# Calculated band gaps for crystals that contain oxygen

The table below gives the band gaps of 13 crystals that contain oxygen, calculated with optB88-vdW in CP2K. Prior to these calculations, all structures had been relaxed using PBE. The mean atomic mass listed here requires no calculation beyond averaging the atomic masses in the formula.

\begin{tabular}{lrrr}
\hline
crystal & structure & mean atomic mass (u) & band gap (eV) \\
\hline
Co2NiPdO4 & P2/m & 43.4 & 0.000 \\
TiNbO4 & Cmmm & 34.1 & 0.000 \\
CeGa2PbO6 & R32 & 58.3 & 0.000 \\
HfNbPb2O6 & P4/mmm & 78.2 & 0.000 \\
SrCaHfAlO6 & F-43m & 42.9 & 0.000 \\
BaSnO3 & cubic perovskite & 60.8 & 0.274 \\
Zr2HfGeO8 & P-4m2 & 46.8 & 1.010 \\
Ti4SN4O & Cm & 29.6 & 1.667 \\
Sn2CO6 & C222 & 38.4 & 1.749 \\
Ba2TiSnO6 & P4/mmm & 53.7 & 1.991 \\
BaTiO3 & R3m & 46.6 & 2.605 \\
Ba2ZrSnO6 & Fm-3m & 58.1 & 3.820 \\
ZrHf3O8 & Amm2 & 62.9 & 4.461 \\
\hline
\end{tabular}

The mean atomic mass and the band gap do not appear to be related in any consistent way here. CeGa2PbO6 and Ba2ZrSnO6 have almost the same mean atomic mass (58.3 u and 58.1 u) but a clearly different band gap (0.000 eV and 3.820 eV). Among the crystals that contain zirconium, 3 in all, the mean band gap comes to 3.097 eV, whereas the other entries give a mean of 0.829 eV.